## Computed density, formation energy and volume per atom of crystals that contain titanium

We calculated the density, formation energy and volume per atom of 12 crystals that contain titanium. The method was PBEsol, and the program was VASP 6.6.1. The results are in the table.

| crystal | structure | density (g/cm³) | formation energy (eV/atom) | volume per atom (Å³) |
|---|---|---|---|---|
| HfTiNb2Si4 | R3m | 6.44 | -0.4036 | 16.9 |
| Ti2CdSi | Pmmm | 6.13 | -0.3052 | 16.0 |
| TiTlNi | P-62m | 10.82 | -0.0929 | 15.9 |
| TiTaNb2Si4 | Pmm2 | 7.15 | -0.4448 | 15.3 |
| ZrTi3Mo4Si8 | C2 | 5.85 | -0.4180 | 15.0 |
| TiMoSi2 | P2_1/m | 5.85 | -0.5903 | 14.2 |
| TiCu4Pt | F-43m | 11.00 | -0.2826 | 12.5 |
| Ti2TaVO8 | Cm | 5.15 | -2.9081 | 12.2 |
| TiCo4W | R-3m | 11.07 | -0.1769 | 11.7 |
| TiO | C2/m | 5.07 | -2.6789 | 10.5 |
| Zr3TiO8 | Pm-3m | 5.96 | -3.3387 | 10.4 |
| TiAl2BiO6 | R3 | 6.56 | -2.5130 | 10.3 |

The density ranged from 5.07 g/cm³ for TiO to 11.07 g/cm³ for TiCo4W. A higher density generally went with a higher formation energy. This was a tendency, not a strict rule. The tendency failed for TiTaNb2Si4 and Ti2CdSi. TiTaNb2Si4 had a higher density (7.15 g/cm³ against 6.13 g/cm³). But its formation energy of -0.4448 eV/atom was lower than the -0.3052 eV/atom of Ti2CdSi. Likewise, TiAl2BiO6 did not follow the pattern when set against ZrTi3Mo4Si8. Its density was higher: 6.56 g/cm³ compared with 5.85 g/cm³. Its formation energy was nevertheless lower: -2.5130 eV/atom compared with -0.4180 eV/atom. The density was almost equal for HfTiNb2Si4 (6.44 g/cm³) and TiAl2BiO6 (6.56 g/cm³). The formation energy was not: -0.4036 eV/atom and -2.5130 eV/atom. Among the crystals that contain oxygen, 4 in all, the density averaged 5.69 g/cm³. The remaining crystals averaged 8.04 g/cm³.